Calculated with MACE-MPA-0 in MACE 0.3.16, the Debye temperature, Poisson's ratio and volume per atom of 9 crystals that contain aluminium are collected in the table below.

```json
[
  {"crystal": "AlGa2In3Sb6", "structure": "P31m", "elastic Debye temperature (K)": 209.9, "Poisson's ratio": 0.29, "volume per atom (Å³)": 32.9},
  {"crystal": "AlGa2InSb3P", "structure": "Pm", "elastic Debye temperature (K)": 240.2, "Poisson's ratio": 0.29, "volume per atom (Å³)": 28.9},
  {"crystal": "Al3Ag", "structure": "P4/mmm", "elastic Debye temperature (K)": 278.9, "Poisson's ratio": 0.39, "volume per atom (Å³)": 16.7},
  {"crystal": "AlGaSbP", "structure": "R3m", "elastic Debye temperature (K)": 303.8, "Poisson's ratio": 0.30, "volume per atom (Å³)": 25.2},
  {"crystal": "Sc2AlGa3P3N3", "structure": "Cm", "elastic Debye temperature (K)": 394.0, "Poisson's ratio": 0.32, "volume per atom (Å³)": 16.2},
  {"crystal": "ZrTaAlC", "structure": "P3m1", "elastic Debye temperature (K)": 439.1, "Poisson's ratio": 0.25, "volume per atom (Å³)": 15.7},
  {"crystal": "Al2RhIr", "structure": "P4/mmm", "elastic Debye temperature (K)": 443.4, "Poisson's ratio": 0.30, "volume per atom (Å³)": 13.6},
  {"crystal": "Al3P2N", "structure": "Pm", "elastic Debye temperature (K)": 554.0, "Poisson's ratio": 0.31, "volume per atom (Å³)": 16.6},
  {"crystal": "Zr2NbAl9", "structure": "C2/m", "elastic Debye temperature (K)": 614.1, "Poisson's ratio": 0.19, "volume per atom (Å³)": 16.5}
]
```

At 0.39, the Poisson's ratio of Al3Ag is the highest in the set, and at 0.19, that of Zr2NbAl9 is the lowest. Sorting by the Poisson's ratio leaves the Debye temperature without a clear pattern.